Scope: 10 crystals of space group R-3m. Quantities: elastic constant C33 and transverse speed of sound. Method: MACE-MPA-0, run in MACE.

```
crystal	C33 (GPa)	transverse speed of sound (km/s)
NaBiO2	82	2.1
BaMgS2	94	2.3
MgZr4O8	149	3.0
Sc3S2	160	3.8
Ti3Cd2O8	176	3.1
InCuO2	280	2.3
FeNi2Pt2	317	2.2
ZrCrN2	332	3.9
Y3AlN4	344	3.9
LaZrN2	356	4.0
```

Of all entries, LaZrN2 has the highest transverse speed of sound (4.0 km/s). The lowest belongs to NaBiO2 (2.1 km/s). Sorting by transverse speed of sound shows a tendency: a higher transverse speed of sound is usually paired with a higher elastic constant C33. Compare MgZr4O8 and FeNi2Pt2. The transverse speed of sound is 3.0 km/s for MgZr4O8 and 2.2 km/s for FeNi2Pt2, and the elastic constant C33 is 149 GPa for MgZr4O8 and 317 GPa for FeNi2Pt2. The crystal with the higher transverse speed of sound thus has the lower elastic constant C33, against the tendency. For the 3 crystals that contain nitrogen, the mean transverse speed of sound is 3.9 km/s, compared with 2.7 km/s for the others.